**Volume per atom and density in elemental crystals**

The table below lists the volume per atom and density of 10 elemental crystals. I calculated all values with PBE in VASP.

```
crystal        volume per atom (Å³)  density (g/cm³)
Os (P3_121)                   14.33            22.04
Pt (I4/mmm)                   15.84            20.45
Ag (I4/mmm)                   17.82            10.05
Sn (P2_13)                    28.19             6.99
C (P4_122)                     5.91             3.38
Ba (P-6m2)                    78.86             2.89
Al (P3_2)                     20.60             2.17
Cs (P6_3/mmc)                116.96             1.89
Ca (Ia-3d)                    50.80             1.31
Na (P2_1)                     36.58             1.04
```

The volume per atom and the density largely move against each other: the larger the one, the lower the other, as a rule. The tendency does not hold for Pt compared with C. Although the volume per atom of Pt is larger (15.84 Å³ against 5.91 Å³), its density, 20.45 g/cm³, is higher than the 3.38 g/cm³ of C.

At first sight it seems odd that Pt is the denser of the two, since its atoms take up more room than those of C. The explanation lies entirely in the mass: an average of 195.08 u per atom for Pt against 12.01 u for C. Because density is mean atomic mass over volume per atom, that difference outweighs the larger volume. If I sort the table by density, Os comes out on top at 22.04 g/cm³ and Na at the bottom at 1.04 g/cm³.